Lattice parameter b and lattice parameter c of crystals of space group Cmmm that contain carbon

This table covers 9 crystals of space group Cmmm that contain carbon. For each crystal it gives the lattice parameter b and lattice parameter c. The values come from calculations with LAK, run in VASP 6.6.1.

| crystal | b (Å) | c (Å) |
|---|---|---|
| V4CN3 | 8.3189 | 2.934 |
| Ta3AlC4 | 8.8982 | 3.137 |
| Ta4CN3 | 8.9198 | 3.159 |
| ZrTi3C4 | 8.9300 | 3.161 |
| TiTa3C4 | 8.9312 | 3.155 |
| Nb4CN3 | 8.9475 | 3.164 |
| Ta3NbC4 | 8.9870 | 3.183 |
| ZrTa3C4 | 9.1024 | 3.213 |
| ZrNb3C4 | 9.1747 | 3.239 |

The table shows a tendency. The lattice parameter c mostly grows with the lattice parameter b. TiTa3C4 and Ta4CN3 go against this tendency. The lattice parameter b of TiTa3C4 is larger, at 8.9312 Å against 8.9198 Å. Yet its lattice parameter c is smaller, at 3.155 Å against 3.159 Å. In the series V4CN3 8.3189 Å, Nb4CN3 8.9475 Å, Ta4CN3 8.9198 Å, one element is replaced by the next one down its group. The lattice parameter b shows no steady trend along the series.